Using VASP with PBE, we calculated the density and mean nearest-neighbour distance of 8 crystals that contain hafnium. The table summarizes the values. No calculation was needed for the mean atomic mass, since it follows from the formula.

| crystal | mean atomic mass (u) | density (g/cm³) | mean nearest-neighbour distance (Å) |
|---|---|---|---|
| Hf2Nb (P-3m1) | 150 | 11.697 | 2.9406 |
| HfMoN2 (P-6) | 76 | 10.789 | 2.0953 |
| ZrHf2Pb3O9 (P4/mmm) | 81 | 9.305 | 2.2500 |
| Hf3SiO8 (Immm) | 58 | 8.332 | 1.9266 |
| Sr2HfSnO6 (P4/m) | 57 | 6.812 | 2.1929 |
| HfTiGe2O8 (Cmmm) | 42 | 6.427 | 1.9490 |
| ZrHfNb2S8 (C2/m) | 59 | 4.552 | 2.5005 |
| Hf2SiGeO8 (Cm) | 49 | 3.062 | 1.7599 |

The mean atomic mass and the density mostly move in the same direction. A crystal with a higher mean atomic mass usually also has a higher density. One exception: ZrHfNb2S8 has a higher mean atomic mass than Sr2HfSnO6 (59 u against 57 u), while the density of ZrHfNb2S8 is lower (4.552 g/cm³ against 6.812 g/cm³).

Density equals mean atomic mass divided by volume per atom. For ZrHfNb2S8, the mean atomic mass is higher than for Sr2HfSnO6, but the volume per atom is 21.646 Å³ against 13.856 Å³. The larger volume explains why ZrHfNb2S8 is still the less dense of the two. At the upper end of the density values is Hf2Nb, with 11.697 g/cm³. At the lower end is Hf2SiGeO8, with 3.062 g/cm³.